## Computed effective hole mass, effective electron mass and band gap for crystals that contain boron

The entries in the table are the effective hole mass, effective electron mass and band gap of 6 crystals that contain boron, computed with PBE in FLEUR. The atomic positions and cell shapes had already been relaxed with PBEsol before the present calculations.

```
crystal          hole mass (mₑ)  electron mass (mₑ)  band gap (eV)
B2PN (P-4m2)                0.3                 0.3          0.411
GaBSbP (P3m1)               0.2                 0.4          0.669
AlBSbAs (R3m)               0.2                 0.3          0.693
BP (wurtzite)               0.4                 0.3          0.991
Sc2InBN4 (R-3m)             0.7                 0.6          1.253
Al3BN4 (P-43m)              0.8                 0.5          3.369
```

Of the crystals listed, Al3BN4 has the largest band gap, 3.369 eV, and B2PN the smallest, 0.411 eV. The band gap and the effective hole mass go roughly hand in hand: a larger band gap usually comes with a larger effective hole mass. The trend does not hold for AlBSbAs and B2PN. With 0.693 eV, AlBSbAs has the larger band gap (against 0.411 eV for B2PN), but its effective hole mass is smaller: 0.2 mₑ against 0.3 mₑ.